Crystals with the cubic perovskite structure: density and volume per atom

The table below lists the calculated density and volume per atom of 8 crystals with the cubic perovskite structure, obtained with PET-MAD-S 1.6 in UPET. Mean atomic masses need no calculation of this kind, since they follow from the formula.

```
crystal  mean atomic mass (u)  density (g/cm³)  volume per atom (Å³)
NaCaBr3                  60.6              2.8                 35.76
CsHgBr3                 114.6              5.4                 35.01
TlHgBr3                 128.9              6.4                 33.61
NaHgBr3                  92.7              4.6                 33.59
NaMoC3                   31.0              3.8                 13.45
BaTiO3                   46.6              6.1                 12.74
LaTiO3                   47.0              6.4                 12.14
AuHgH3                   80.1             11.6                 11.42
```

If the rows are compared pairwise, the one with the larger volume per atom usually has the lower density. Compare CsHgBr3 with NaMoC3. With 35.01 Å³ against 13.45 Å³, CsHgBr3 has the larger volume per atom, and still its density is higher: 5.4 g/cm³ against 3.8 g/cm³. Why is CsHgBr3 denser than NaMoC3 despite its larger volume per atom? Its atoms are heavier on average (114.6 u against 31.0 u), and since density is mean atomic mass over volume per atom, this outweighs the extra volume. The volume per atom ranges from 11.42 Å³ for AuHgH3 up to 35.76 Å³ for NaCaBr3.